We calculated the Debye temperature and mean nearest-neighbour distance for 10 crystals of space group I4/m using PBEsol in VASP 6.6.1, and the results are gathered in the table. The mean atomic mass in the table is taken from the formula, not from the calculations.

| crystal | elastic Debye temperature (K) | mean nearest-neighbour distance (Å) | mean atomic mass (u) |
|---|---|---|---|
| TaAg4 | 235.96 | 2.82 | 122 |
| Ga2Te5 | 189.63 | 2.70 | 111 |
| Tl2TeS4 | 144.93 | 2.59 | 95 |
| Ni4Re | 472.35 | 2.48 | 84 |
| Ni4W | 438.40 | 2.50 | 84 |
| Ba2HfPbO6 | 320.66 | 2.22 | 76 |
| Ni4Mo | 478.20 | 2.50 | 66 |
| NbNi4 | 433.85 | 2.49 | 66 |
| YIn4N5 | 500.66 | 2.28 | 62 |
| Sc4AlN5 | 918.09 | 2.16 | 28 |

At 918.09 K, Sc4AlN5 tops the table in Debye temperature, while Tl2TeS4 sits at the bottom with 144.93 K. The Debye temperature mostly runs against the mean atomic mass. Crystals whose mean atomic mass is higher generally show a lower Debye temperature. TaAg4 runs against this trend. Its mean atomic mass is higher than that of Tl2TeS4 (122 u against 95 u), yet its Debye temperature is higher (235.96 K against 144.93 K). The same kind of exception appears for Ni4Re and NbNi4. The mean atomic mass of Ni4Re is higher (84 u against 66 u for NbNi4), and still its Debye temperature is higher, with 472.35 K compared with 433.85 K.